**Maximum zone-centre phonon frequency without LO shift, shear modulus and minimum optical phonon frequency across crystals that contain arsenic**

The table lists the maximum zone-centre phonon frequency without LO shift, shear modulus and minimum optical phonon frequency of 12 crystals that contain arsenic, calculated with PET-OMat-S in UPET 0.3.1. Mean atomic mass is fixed by the formula and is not a result of the calculations.

```json
[
  {"crystal": "Al4In2As5P", "structure": "P3m1", "mean atomic mass (u)": 61.9, "max. phonon at Γ, no LO shift (cm⁻¹)": 355.84, "shear modulus (GPa)": 15.8, "min. optical phonon at Γ (cm⁻¹)": 26},
  {"crystal": "Ga2In3Sb3As2", "structure": "Imm2", "mean atomic mass (u)": 99.9, "max. phonon at Γ, no LO shift (cm⁻¹)": 212.08, "shear modulus (GPa)": 23.4, "min. optical phonon at Γ (cm⁻¹)": 34},
  {"crystal": "NiCu3Sb3As5", "structure": "Pm", "mean atomic mass (u)": 82.4, "max. phonon at Γ, no LO shift (cm⁻¹)": 245.28, "shear modulus (GPa)": 25.8, "min. optical phonon at Γ (cm⁻¹)": 42},
  {"crystal": "GaIn2As2N", "structure": "P3m1", "mean atomic mass (u)": 77.2, "max. phonon at Γ, no LO shift (cm⁻¹)": 528.74, "shear modulus (GPa)": 27.8, "min. optical phonon at Γ (cm⁻¹)": 18},
  {"crystal": "In5As2P3", "structure": "I-4m2", "mean atomic mass (u)": 81.7, "max. phonon at Γ, no LO shift (cm⁻¹)": 305.39, "shear modulus (GPa)": 29.0, "min. optical phonon at Γ (cm⁻¹)": 46},
  {"crystal": "Al3Sb2As", "structure": "Imm2", "mean atomic mass (u)": 66.6, "max. phonon at Γ, no LO shift (cm⁻¹)": 333.50, "shear modulus (GPa)": 31.3, "min. optical phonon at Γ (cm⁻¹)": 66},
  {"crystal": "Ni2SbAs", "structure": "Cm", "mean atomic mass (u)": 78.5, "max. phonon at Γ, no LO shift (cm⁻¹)": 264.58, "shear modulus (GPa)": 39.6, "min. optical phonon at Γ (cm⁻¹)": 23},
  {"crystal": "LiBeAs", "structure": "P4/nmm", "mean atomic mass (u)": 30.3, "max. phonon at Γ, no LO shift (cm⁻¹)": 552.58, "shear modulus (GPa)": 41.2, "min. optical phonon at Γ (cm⁻¹)": 122},
  {"crystal": "SrFeSnAsO6", "structure": "R3", "mean atomic mass (u)": 43.3, "max. phonon at Γ, no LO shift (cm⁻¹)": 712.81, "shear modulus (GPa)": 42.4, "min. optical phonon at Γ (cm⁻¹)": 65},
  {"crystal": "AlGaBAs3", "structure": "P3m1", "mean atomic mass (u)": 55.4, "max. phonon at Γ, no LO shift (cm⁻¹)": 611.03, "shear modulus (GPa)": 45.6, "min. optical phonon at Γ (cm⁻¹)": 59},
  {"crystal": "Al4Ga4AsN7", "structure": "Cm", "mean atomic mass (u)": 35.0, "max. phonon at Γ, no LO shift (cm⁻¹)": 773.59, "shear modulus (GPa)": 86.3, "min. optical phonon at Γ (cm⁻¹)": 84},
  {"crystal": "TaNb2AsP2", "structure": "Cm", "mean atomic mass (u)": 83.9, "max. phonon at Γ, no LO shift (cm⁻¹)": 394.73, "shear modulus (GPa)": 102.4, "min. optical phonon at Γ (cm⁻¹)": 106}
]
```

Mean atomic mass and maximum zone-centre phonon frequency without LO shift mostly run opposite: a higher mean atomic mass usually comes with a lower maximum zone-centre phonon frequency without LO shift. Compare TaNb2AsP2 and Ni2SbAs: the mean atomic mass of TaNb2AsP2 is higher (83.9 u against 78.5 u), but its maximum zone-centre phonon frequency without LO shift is higher (394.73 cm⁻¹ against 264.58 cm⁻¹). Likewise, GaIn2As2N has a higher mean atomic mass than Al4In2As5P (77.2 u against 61.9 u), yet its maximum zone-centre phonon frequency without LO shift is higher, at 528.74 cm⁻¹ against 355.84 cm⁻¹. Averaged over the 4 crystals that contain antimony, the maximum zone-centre phonon frequency without LO shift is 263.86 cm⁻¹. For the others it is 529.34 cm⁻¹.